Calculated with r2SCAN in VASP 6.6.1, the density of states near the Fermi level and Fermi velocity of 10 crystals of space group R3m are collected in the table below. All geometries come from an earlier relaxation with PBEsol. The mean atomic mass is not a calculated result. It follows directly from the formula.

```
crystal  DOS within 0.2 eV of the Fermi level (states/eV per atom)  mean atomic mass (u)  mean Fermi velocity (×10⁵ m/s)
AuSbSe2                                                      0.521                 119.2                           7.215
ZrNbCN                                                       0.315                  52.5                           6.949
TiNbCN                                                       0.326                  41.7                           6.573
ZnCuSe2                                                      0.469                  71.7                           4.609
HfVCN                                                        0.424                  63.9                           4.188
ZrVSiC                                                       0.482                  45.6                           3.770
HfVSiC                                                       0.499                  67.4                           3.731
MgRuP2                                                       0.791                  46.8                           3.621
TiVSiC                                                       0.788                  34.7                           2.910
BaGeCO                                                       1.242                  59.5                           1.508
```

Where density of states near the Fermi level is higher, Fermi velocity is usually lower. Compare AuSbSe2 with HfVCN. The density of states near the Fermi level of AuSbSe2 is higher (0.521 states/eV per atom against 0.424 states/eV per atom), yet its Fermi velocity (7.215 ×10⁵ m/s) is higher than that of HfVCN (4.188 ×10⁵ m/s).